### Data set of crystals of space group Fd-3m with effective hole mass, effective electron mass, density and minimum direct gap

The data set covers 8 crystals of space group Fd-3m. For each of them it gives the effective hole mass, effective electron mass, density and minimum direct gap, calculated with PBEsol using VASP.

| crystal | hole mass (mₑ) | electron mass (mₑ) | density (g/cm³) | minimum direct gap (eV) |
|---|---|---|---|---|
| TaTlO3 | 0.73 | 0.3 | 9.55 | 1.182 |
| Sn2Bi2O7 | 3.27 | 0.4 | 8.49 | 2.907 |
| Hf2Sb2O7 | 1.76 | 0.5 | 8.17 | 2.156 |
| Lu2Si2O7 | 1.32 | 1.1 | 7.98 | 5.197 |
| Sn2Sb2O7 | 2.54 | 0.4 | 6.78 | 2.232 |
| Ca2Ta2O7 | 1.55 | 0.7 | 6.50 | 2.355 |
| KTaO3 | 1.31 | 0.7 | 6.02 | 3.651 |
| Sc2Si2O7 | 1.37 | 1.7 | 4.27 | 3.869 |

As a tendency, effective electron mass drops as density grows. Entries with a higher density generally show a smaller effective electron mass. For Hf2Sb2O7 and Sn2Sb2O7 the tendency is reversed: density 8.17 g/cm³ against 6.78 g/cm³, effective electron mass 0.5 mₑ against 0.4 mₑ, so Hf2Sb2O7 has the higher density but the larger effective electron mass. Of all entries, TaTlO3 has the highest density (9.55 g/cm³) and Sc2Si2O7 the lowest (4.27 g/cm³).